### Crystals that contain hafnium: density and mean nearest-neighbour distance

For 11 crystals that contain hafnium, the table gives the density and mean nearest-neighbour distance as calculated with PET-OMat-S in UPET. One column is not a calculated result: the mean atomic mass, which is fixed by the formula.

| crystal | structure | mean atomic mass (u) | density (g/cm³) | mean nearest-neighbour distance (Å) |
|---|---|---|---|---|
| HfSi2 | P6_422 | 78.2 | 7.97 | 2.672 |
| HfAl3Co4 | Im-3m | 61.9 | 8.09 | 2.546 |
| HfTiO4 | Pc | 48.4 | 7.29 | 1.926 |
| ZrHf2TiO8 | P1 | 52.0 | 7.52 | 2.003 |
| HfAl | WC type | 102.7 | 8.69 | 2.992 |
| HfPt | CsCl type | 186.8 | 16.85 | 2.881 |
| HfNbC2 | Pmmn | 73.9 | 10.28 | 2.272 |
| HfTa | Cmmm | 179.7 | 14.94 | 2.951 |
| HfSiO4 | P4/nbm | 45.1 | 7.67 | 1.765 |
| ZrHfN2 | R-3m | 74.4 | 10.38 | 2.265 |
| Hf4AlGe | I422 | 135.6 | 11.37 | 2.793 |

On the whole, the mean atomic mass is higher where the mean nearest-neighbour distance is larger. Against this tendency, HfAl3Co4 has a larger mean nearest-neighbour distance than ZrHfN2 (2.546 Å against 2.265 Å) and still a lower mean atomic mass (61.9 u against 74.4 u). Likewise, HfAl does not fit the pattern when set beside HfPt. Its mean nearest-neighbour distance is larger (2.992 Å against 2.881 Å), yet the mean atomic mass of HfAl is lower than that of HfPt, 102.7 u against 186.8 u. Looking at the mean nearest-neighbour distance column, the largest value belongs to HfAl (2.992 Å) and the smallest to HfSiO4 (1.765 Å). HfAl and HfTa have nearly the same mean nearest-neighbour distance (2.992 Å and 2.951 Å), but clearly different values of mean atomic mass: 102.7 u and 179.7 u.